Below are calculated density and Poisson's ratio for 16 crystals that contain oxygen. Method: MACE-MPA-0, program: MACE.

| crystal | structure | density (g/cm³) | Poisson's ratio |
|---|---|---|---|
| Mg2HfSnO6 | R3 | 6.237 | 0.28 |
| KYHf2O6 | P4/mmm | 7.039 | 0.28 |
| Sr2ZrTiO6 | Amm2 | 5.015 | 0.33 |
| VSnO4 | P-42_1m | 5.673 | 0.31 |
| Na4PtO4 | I4/m | 4.674 | 0.30 |
| SrCaRu2O6 | Fm-3m | 5.697 | 0.36 |
| HfNb3O8 | Pmmm | 6.515 | 0.35 |
| ZrHfSn2O8 | P-4m2 | 6.087 | 0.40 |
| Li2ZrSiO5 | P4/nmm | 3.496 | 0.28 |
| RbLaSeO | Pmm2 | 4.014 | 0.32 |
| SiGeS3O | P1 | 2.635 | 0.23 |
| GePbB2O6 | R-3 | 5.807 | 0.30 |
| Cs2Na2SiO4 | P-1 | 3.848 | 0.36 |
| ScInCdO4 | R3m | 5.609 | 0.37 |
| Ba2CdHgO4 | Pmn2_1 | 7.384 | 0.27 |
| ZrGe2SnO8 | P-1 | 6.429 | 0.27 |

Poisson's ratio and density show no clear connection in this set of crystals. Splitting the table: 3 crystals contain silicon, and their mean density is 3.326 g/cm³, against 5.860 g/cm³ for the remaining ones.